## Point defects in crystals that contain antimony: substitution energy and distance to the site's neighbours

For 14 point defects in crystals that contain antimony, the substitution energy and distance to the site's neighbours were calculated with PET-OMat-S using UPET 0.3.1. The results are given below.

| crystal | crystal structure | defect | substitution energy (eV) | mean distance to neighbours (Å) |
|---|---|---|---|---|
| Al4SbAs3 | P-43m | Se-doped, cell of 32 atoms | -1.1 | 2.60 |
| GeSb2Se4 | – | Cl-doped, sheet, cell of 28 atoms | -0.8 | 2.77 |
| Zr2InPd2Sb | I-42d | Ir-doped, cell of 24 atoms | -0.3 | 2.75 |
| ZnHgSn2Sb4 | I-4 | Al-doped, cell of 32 atoms | -0.1 | 2.72 |
| Cu2Sb | P4/nmm | Sn-doped, cell of 24 atoms | 0.0 | 2.78 |
| InBi2SbTe4S2 | – | Pb-doped, sheet, cell of 20 atoms | 0.0 | 3.13 |
| AlGa2SbAs2 | P3m1 | Mg-doped, cell of 24 atoms | 0.4 | 2.68 |
| Al2SbAs | R3m | Zn-doped, cell of 32 atoms | 0.5 | 2.57 |
| In3SbAs2 | P3m1 | Ge-doped, cell of 24 atoms | 0.6 | 2.65 |
| AlGaSbP | R3m | Ge-doped, cell of 28 atoms | 0.6 | 2.56 |
| AlIn2Sb2As | P3m1 | Pb-doped, +2% biaxial strain in the (0001) plane, cell of 24 atoms | 0.7 | 2.89 |
| MnPtSb | half-Heusler | Pb-doped, cell of 24 atoms | 0.9 | 2.77 |
| K5CuSb2 | R-3m | Sn-doped, +1.2% biaxial strain in the (0001) plane, cell of 32 atoms | 1.3 | 2.52 |
| Ti4Sb3 | I-43d | Cd-doped, cell of 28 atoms | 1.4 | 2.92 |

Of the crystals listed, Pb-doped InBi2SbTe4S2 has the largest distance to the site's neighbours (3.13 Å) and Sn-doped K5CuSb2 the smallest distance to the site's neighbours (2.52 Å). In these data, the distance to the site's neighbours gives no clear indication of the substitution energy. The 4 crystals that contain indium have a mean distance to the site's neighbours of 2.85 Å, the others one of 2.69 Å. All defects are neutral, and their energies refer to atoms exchanged with the pure elements.